# Calculated electron affinity, minimum direct gap and ionisation energy for films with (11-20) faces that contain oxygen

The electron affinity, minimum direct gap and ionisation energy in the following table were computed in VASP with SCAN, for 7 films with (11-20) faces that contain oxygen. These values were computed on structures that had already been relaxed with r2SCAN.

| crystal | crystal structure | film | electron affinity (eV) | minimum direct gap (eV) | ionisation energy (eV) |
|---|---|---|---|---|---|
| Al2O3(11-20) | R3m | 4.5 Å | 3.1 | 3.75 | 6.7 |
| ZnCdO2(11-20) | R3m | 6.9 Å | 4.7 | 1.12 | 5.9 |
| MgZnO2(11-20) | P3m1 | 9.8 Å | 3.4 | 2.53 | 5.9 |
| Cs2O(11-20) | R-3m | 10.3 Å | 1.1 | 1.12 | 2.2 |
| LaLuO3(11-20) | P3m1 | 3.7 Å | 1.4 | 3.42 | 4.7 |
| ScAlO3(11-20) | R3c | 10.1 Å | 2.5 | 4.39 | 6.9 |
| NaLaO2(11-20) | R-3m | 5.4 Å | 1.2 | 2.25 | 3.5 |

Crystals with a higher ionisation energy mostly have a larger minimum direct gap as well. ZnCdO2(11-20) and LaLuO3(11-20) go against this. The ionisation energy of ZnCdO2(11-20) is higher (5.9 eV against 4.7 eV), but its minimum direct gap is smaller than that of LaLuO3(11-20) (1.12 eV against 3.42 eV).